### Computed Fermi velocity and volume per atom of crystals of the CsCl type that contain ruthenium

We report Fermi velocity and volume per atom of 6 crystals of the CsCl type that contain ruthenium, all computed with WC using GPAW.

| crystal | mean Fermi velocity (×10⁵ m/s) | volume per atom (Å³) |
|---|---|---|
| CoRu | 3.2 | 12.15 |
| FeRu | 4.1 | 12.53 |
| NiRu | 4.2 | 12.03 |
| GaRu | 4.8 | 13.51 |
| MnRu | 5.0 | 12.97 |
| HfRu | 6.4 | 16.64 |

- Extremes of Fermi velocity: HfRu at 6.4 ×10⁵ m/s and CoRu at 3.2 ×10⁵ m/s.
- Crystals with a higher Fermi velocity mostly have a larger volume per atom as well.
- An exception is NiRu: its Fermi velocity is higher than that of CoRu (4.2 ×10⁵ m/s against 3.2 ×10⁵ m/s), yet its volume per atom is smaller (12.03 Å³ against 12.15 Å³).